# Computed elastic constant C13, Debye temperature and volume per atom of crystals that contain sulfur

Calculated here with MACE-MPA-0 in MACE: elastic constant C13, Debye temperature and volume per atom of 18 crystals that contain sulfur, one row per crystal.

```
crystal     structure  C13 (GPa)  elastic Debye temperature (K)  volume per atom (Å³)
LaTiSO2        P4/mmm         77                          419.9                15.143
Ga2CS             R3m         26                          387.3                15.928
Mg3FeS8           R-3         42                          471.4                17.692
NbBS4        I4_1/amd         74                          396.6                17.760
BaSnSO2        P4/mmm         27                          359.7                18.556
ZnCu3S4          P3m1         48                          290.8                18.579
KNbSO2           P4mm         32                          379.2                19.541
TiMnCu2S4       I-42m         61                          269.3                19.578
CdCuAgSiS4        I-4         50                          259.1                21.179
Zn7Se3S4          R3m         36                          302.9                21.691
GaAuS2           P3m1         60                          160.1                22.503
Zn3Cd2Se4S        R3m         31                          225.0                25.475
Pb5SeS4          R-3m         38                          197.7                27.844
Sn2Pb3Se4S        R3m         37                          186.7                28.628
Bi2SbTe2S       P-3m1         46                          134.1                30.111
ScCdSbS           R3m         28                          147.0                30.949
HfSnS4            I-4          6                          116.9                32.160
CsReS4       I4_1/amd         12                          117.6                34.478
```

On the whole, Debye temperature and volume per atom move in opposite directions. Where the Debye temperature is higher, the volume per atom is mostly smaller. An exception is Zn7Se3S4 against TiMnCu2S4. Its Debye temperature is higher (302.9 K against 269.3 K), yet its volume per atom is larger (21.691 Å³ against 19.578 Å³). Looking down the Debye temperature column, the values run from 116.9 K for HfSnS4 to 471.4 K for Mg3FeS8. The 3 crystals that contain oxygen have a mean Debye temperature of 386.3 K, against 244.2 K for the rest.